Comparison of crystals that contain aluminium by calculated minimum optical phonon frequency and mean nearest-neighbour distance

The minimum optical phonon frequency and mean nearest-neighbour distance of 8 crystals that contain aluminium are listed in the table below. All values were calculated with revPBE in SIESTA.

```
crystal    structure  min. optical phonon at Γ (cm⁻¹)  mean nearest-neighbour distance (Å)
GaAl3N4        P-43m                            238.3                                 1.92
AlBP2          P-4m2                            192.0                                 2.14
YAlN2           P3m1                            170.1                                 2.00
LaMgAlAu       F-43m                             76.4                                 3.13
AlAs        wurtzite                             74.0                                 2.50
Al2CdPd      Heusler                             52.9                                 2.82
AlBi3N4        P-43m                            −38.4                                 2.15
Li2ScAlO4      P-3m1                           −163.3                                 1.86
```

For the crystals considered here, minimum optical phonon frequency and mean nearest-neighbour distance vary largely independently of each other. Values of the minimum optical phonon frequency range from −163.3 cm⁻¹ for Li2ScAlO4 to 238.3 cm⁻¹ for GaAl3N4. In the table, negative phonon frequencies denote imaginary frequencies, which indicate that the structure is not stable in this form.